## Calculated work function, density of states near the Fermi level and mean nearest-neighbour distance of films that contain boron

This page collects calculated work function, density of states near the Fermi level and mean nearest-neighbour distance for 11 films that contain boron. The calculations were carried out in the unnamed code at the r2SCAN level.

```
crystal            crystal structure                    film  work function (eV)  DOS within 0.2 eV of the Fermi level (states/eV per atom)  mean nearest-neighbour distance (Å)
ScNb2VB4(010)                   Amm2                   6.6 Å                3.87                                                       0.61                                2.034
Ga2InB2Sb5(11-20)                R3m                   6.1 Å                4.20                                                       0.12                                2.345
Lu2AlGaB8(010)                  Amm2                  13.8 Å                4.24                                                       0.25                                1.960
Ni2B(100)                     I4/mcm                   7.4 Å                4.38                                                       0.66                                2.001
LuRuB4(010)                     Pbam                   5.7 Å                4.40                                                       0.33                                1.913
TiB2(10-11)                   P6/mmm                   6.1 Å                4.47                                                       0.33                                1.905
NbB2(10-11)                   P6/mmm                   4.2 Å                4.56                                                       0.26                                1.906
RuB2(100)                       Pmmn                   7.1 Å                4.88                                                       0.29                                1.882
Co2MoB4(001)                    Immm                  18.5 Å                5.05                                                       0.32                                1.924
Fe2CoNi3B6(010)                    –  9 Å, Co at the surface                5.18                                                       0.44                                1.922
WB3(10-10)                      R-3m                   4.5 Å                5.40                                                       0.34                                1.794
```

For Ga2InB2Sb5(11-20), a mean nearest-neighbour distance of 2.345 Å is calculated, which is the largest in the table. The smallest mean nearest-neighbour distance is that of WB3(10-10), 1.794 Å. When the crystals are compared by work function, those with the larger values are mostly found to have a smaller mean nearest-neighbour distance. This does not hold for every pair. Co2MoB4(001) has a larger work function than TiB2(10-11) (5.05 eV against 4.47 eV), but a larger mean nearest-neighbour distance (1.924 Å against 1.905 Å).